# Screening results: density, formation energy and volume per atom for crystals of space group Cm

This table brings together the density, formation energy and volume per atom of 7 crystals of space group Cm. The numbers come from calculations with PET-OMat-S in UPET 0.3.1. Unlike the other columns, the mean atomic mass is taken straight from the formula.

| crystal | mean atomic mass (u) | density (g/cm³) | formation energy (eV/atom) | volume per atom (Å³) |
|---|---|---|---|---|
| Zr3Hf5S4 | 108 | 9.0 | -1.049 | 19.805 |
| AlGaIn2As4 | 78 | 4.9 | -0.298 | 26.521 |
| Ni3SiSn3 | 80 | 7.9 | -0.214 | 16.804 |
| Al3B5N8 | 15 | 3.3 | -1.004 | 7.658 |
| Sc2GaInN4 | 41 | 5.9 | -0.871 | 11.585 |
| SiGe6C3 | 50 | 5.3 | 0.423 | 15.714 |
| Si21GeSn2 | 37 | 2.9 | 0.061 | 21.626 |

Crystals with a higher density mostly have a higher mean atomic mass as well, though the trend is not strict. Compare Sc2GaInN4 with AlGaIn2As4: the density is higher for Sc2GaInN4 (5.9 g/cm³ against 4.9 g/cm³), while the mean atomic mass is lower (41 u against 78 u).

Although the atoms of AlGaIn2As4 are heavier than those of Sc2GaInN4, AlGaIn2As4 is less dense. This comes down to space: the volume per atom is 26.521 Å³ for AlGaIn2As4 and 11.585 Å³ for Sc2GaInN4. At the top of the range, the density of Zr3Hf5S4 is highest, at 9.0 g/cm³. At the bottom sits Si21GeSn2, with 2.9 g/cm³.